## Mean nearest-neighbour distance and density across crystals that contain silicon

This table gives mean nearest-neighbour distance and density for 14 crystals that contain silicon. Calculations done in VASP at the PBE level.

| crystal | structure | mean nearest-neighbour distance (Å) | density (g/cm³) |
|---|---|---|---|
| W5Si9Sn | Fmm2 | 2.61 | 9.973 |
| HfSi2CN2 | P3m1 | 2.01 | 6.781 |
| SiSn3O8 | C2/m | 1.92 | 6.250 |
| TiVSiGe | Pmm2 | 2.57 | 5.600 |
| Co2NiRu2Si10 | R3m | 2.35 | 5.285 |
| Zr2TiMoSi8 | P2 | 2.56 | 5.017 |
| SrSiN2 | P4/nmm | 2.00 | 4.614 |
| Ti2SiSnO8 | I-4m2 | 1.82 | 4.614 |
| Si4GePb | P3m1 | 2.42 | 4.514 |
| Si4SnC5 | Imm2 | 1.91 | 4.204 |
| HfSiO4 | P2 | 1.72 | 4.046 |
| BaSi6N8 | Imm2 | 1.80 | 3.786 |
| ZrSi7C8 | P3m1 | 1.92 | 3.567 |
| SiO2 | Ima2 | 1.62 | 1.799 |

Sorting by density roughly sorts by mean nearest-neighbour distance too. A higher density mostly goes with a larger mean nearest-neighbour distance. Compare SiSn3O8 and Si4GePb. SiSn3O8 has the higher density, 6.250 g/cm³ against 4.514 g/cm³. But its mean nearest-neighbour distance is smaller, 1.92 Å against 2.42 Å. W5Si9Sn has the largest mean nearest-neighbour distance in the table, 2.61 Å. SiO2 has the smallest, 1.62 Å.